For 10 films with (001) faces I calculated the mean nearest-neighbour distance, work function and surface energy with PBEsol in GPAW. The results are in the table that follows.

| crystal | crystal structure | film | mean nearest-neighbour distance (Å) | work function (eV) | surface energy (J/m²) |
|---|---|---|---|---|---|
| Ti2C(001) | Fd-3m | 8.5 Å | 2.071 | 3.9 | 2.1 |
| Ti2WSi6(001) | C222 | 6.5 Å | 2.561 | 3.8 | 2.2 |
| WMoSi4(001) | I4_1/amd | 11.7 Å | 2.548 | 4.5 | 2.7 |
| AgAu4(001) | C2/m | 18.4 Å | 2.838 | 5.1 | 1.2 |
| GeO2(001) | I4_1/amd | 11.4 Å | 1.890 | 6.7 | 1.9 |
| TiNbCu2(001) | P2/m | 8.8 Å | 2.636 | 4.5 | 2.3 |
| Al12W(001) | Im-3 | 3.8 Å | 2.681 | 4.2 | 1.4 |
| Fe(001) | bcc | 7.0 Å | 2.417 | 4.0 | 3.0 |
| ZnAl2(001) | Immm | 4.2 Å | 2.776 | 4.3 | 1.1 |
| In(001) | fcc | 16.4 Å | 3.278 | 4.0 | 0.5 |

There is no consistent pattern linking surface energy to work function among these entries. GeO2(001) has the largest work function in the table, at 6.7 eV, and Ti2WSi6(001) the smallest work function, at 3.8 eV.